This table covers 18 crystals that contain germanium. It shows mean nearest-neighbour distance and Poisson's ratio. Each value is a MACE-MPA-0 result from MACE.

| crystal | structure | mean nearest-neighbour distance (Å) | Poisson's ratio |
|---|---|---|---|
| Zn2Cu4GeSnSe8 | Amm2 | 2.4469 | 0.330 |
| HfGeO4 | I-4m2 | 1.9492 | 0.334 |
| Si3Ge4Sn3 | Cm | 2.5046 | 0.314 |
| Ge2Sn2Te3Se | Cm | 2.8843 | 0.291 |
| PdPtGe2 | Pmc2_1 | 2.5160 | 0.351 |
| Zn4SiGe3O12 | R3 | 1.8955 | 0.278 |
| TiGe | rock salt | 2.5697 | 0.342 |
| Zn2Cu4GeSnSe8 | C2 | 2.4482 | 0.322 |
| BaSrHfGeO6 | F-43m | 2.1400 | 0.243 |
| Mg2Zn2SiGeS8 | C2/m | 2.3761 | 0.354 |
| HfSiGe2Sn4O16 | Fmmm | 1.9537 | 0.280 |
| SiGeO4 | I-4m2 | 1.8052 | 0.253 |
| NiPt5SiGe2 | Pm | 2.4310 | 0.411 |
| Ti2NbSi4Ge2 | C222 | 2.5550 | 0.227 |
| NiReGe | half-Heusler | 2.4442 | 0.436 |
| VGeO4 | Cmmm | 1.9271 | 0.333 |
| Si5Ge4C | Imm2 | 2.2185 | 0.287 |
| Si8GeSn3 | P31m | 2.4404 | 0.298 |

At the top of the range is Ge2Sn2Te3Se, with the largest mean nearest-neighbour distance: 2.8843 Å. At the bottom is SiGeO4, with 1.8052 Å. In this table, Poisson's ratio and mean nearest-neighbour distance show no clear relation.

These results say nothing about whether the crystals can all be made. Some are known only on paper.